Table: density of states near the Fermi level and mean nearest-neighbour distance of films that contain nickel

The 14 films that contain nickel in the following table were each treated with PBEsol in VASP 6.6.1, and the table shows the calculated density of states near the Fermi level and mean nearest-neighbour distance.

```
crystal            crystal structure                     film  DOS within 0.2 eV of the Fermi level (states/eV per atom)  mean nearest-neighbour distance (Å)
CoNiB2(010)                     Amm2                    8.6 Å                                                      0.512                                 1.91
CoNiPt2Si2(11-20)                R3m                    3.8 Å                                                      0.785                                 2.26
NiSi2(110)                  fluorite                    3.8 Å                                                      0.326                                 2.29
CoNi2Si6(100)                 I4/mmm                    7.6 Å                                                      0.256                                 2.30
NiSi(010)                          –   8 Å, Ni at the surface                                                      0.298                                 2.30
TiNiSi4(11-20)                  R-3m                    5.5 Å                                                      0.591                                 2.32
NiGe(001)                       Pnma                    8.6 Å                                                      0.490                                 2.33
CoNiSi2(110)                  P4/mmm                    5.9 Å                                                      0.537                                 2.34
CoNiPd(11-20)                   P3m1                    6.5 Å                                                      1.206                                 2.39
FeCoNi2(110)                    P4mm                    5.2 Å                                                      1.313                                 2.41
Ni3Pd(100)                      Pmmn                    4.1 Å                                                      1.849                                 2.44
Ni2Mo(110)                      Immm                    8.4 Å                                                      0.775                                 2.50
FeNi2Pd2Pt(100)                   C2                    6.5 Å                                                      1.171                                 2.54
Ni2Pd3(111)                        –  11 Å, Ni at the surface                                                      1.892                                 2.57
```

Of the crystals in the table, Ni2Pd3(111) has the largest mean nearest-neighbour distance (2.57 Å) and CoNiB2(010) the smallest mean nearest-neighbour distance (1.91 Å). As the density of states near the Fermi level becomes higher, the mean nearest-neighbour distance mostly becomes larger too, with some exceptions. Compare CoNiPt2Si2(11-20) with NiGe(001): CoNiPt2Si2(11-20) has the higher density of states near the Fermi level (0.785 states/eV per atom against 0.490 states/eV per atom) but the smaller mean nearest-neighbour distance (2.26 Å against 2.33 Å).